For 9 crystals of three elements, the density, minimum direct gap and volume per atom were calculated with revPBE in SIESTA, and the results are collected in the following table. The mean atomic mass given in the table is not a result of the calculations but follows directly from the formula.

| crystal | structure | density (g/cm³) | mean atomic mass (u) | minimum direct gap (eV) | volume per atom (Å³) |
|---|---|---|---|---|---|
| HfSi3O8 | R3m | 2.646 | 32.6 | 4.8 | 20.438 |
| YNbO4 | P2/c | 5.343 | 41.0 | 3.6 | 12.733 |
| KNbO3 | Amm2 | 4.340 | 36.0 | 3.1 | 13.774 |
| MgB2C2 | P-3m1 | 3.044 | 14.0 | 2.8 | 7.631 |
| CaTiO3 | Pnma | 3.883 | 27.2 | 2.4 | 11.628 |
| YHSe | P-6m2 | 5.440 | 56.3 | 2.0 | 17.183 |
| NaBiS2 | R-3m | 4.811 | 74.0 | 1.7 | 25.550 |
| BaPdF4 | I4/mcm | 4.732 | 53.3 | 1.2 | 18.701 |
| Y3AlN4 | P-43m | 4.412 | 43.7 | 0.7 | 16.454 |

Crystals with a higher mean atomic mass tend to have a higher density as well. The tendency does not hold for BaPdF4 and YNbO4. Here BaPdF4 has the higher mean atomic mass (53.3 u, against 41.0 u for YNbO4), but its density, 4.732 g/cm³, is lower than the 5.343 g/cm³ found for YNbO4.

BaPdF4 is the less dense of the two even though its atoms are heavier. The reason is that they take up more room: the volume per atom is 18.701 Å³ for BaPdF4, against 12.733 Å³ for YNbO4. Of all entries, the density of YHSe is the highest, with 5.440 g/cm³. The density of HfSi3O8 is the lowest, with 2.646 g/cm³. A mean density of 5.065 g/cm³ is obtained for the 3 crystals that contain yttrium, as compared with 3.909 g/cm³ for the others.